**Values of density and elastic constant C13 for crystals that contain antimony**

Listed here are the density and elastic constant C13 of 14 crystals that contain antimony. Each value was computed with PET-MAD-S 1.6 in UPET.

| crystal | structure | density (g/cm³) | C13 (GPa) |
|---|---|---|---|
| TaSbC2 | P3m1 | 8.0 | 7.67 |
| Al2Ga3Sb3As2 | R3m | 4.9 | 27.44 |
| GaIn5SbN5 | P3m1 | 6.6 | 27.90 |
| CaZn2SbP | P3m1 | 4.9 | 31.74 |
| AuSbTe2 | R3m | 8.6 | 33.89 |
| Al8SbAs3P4 | R3m | 3.2 | 34.01 |
| Al2GaSbP2 | P3m1 | 3.7 | 35.39 |
| Y2MgSb2 | P4/mbm | 5.5 | 39.00 |
| In3SbAsN | P3m1 | 6.0 | 42.67 |
| Ga4Sb2PN | R3m | 5.3 | 42.69 |
| Al3SbAs2 | I-4m2 | 3.9 | 45.86 |
| InBSb2 | P-4m2 | 6.0 | 46.57 |
| Ag4PbSb2 | R-3m | 9.0 | 47.14 |
| AlInB2Sb4 | P-4m2 | 5.5 | 47.74 |

The elastic constant C13 ranges from 7.67 GPa for TaSbC2 to 47.74 GPa for AlInB2Sb4. The elastic constant C13 does not follow the density in any clear way.

These calculations do not tell whether each crystal can be made. Some of them exist only on paper.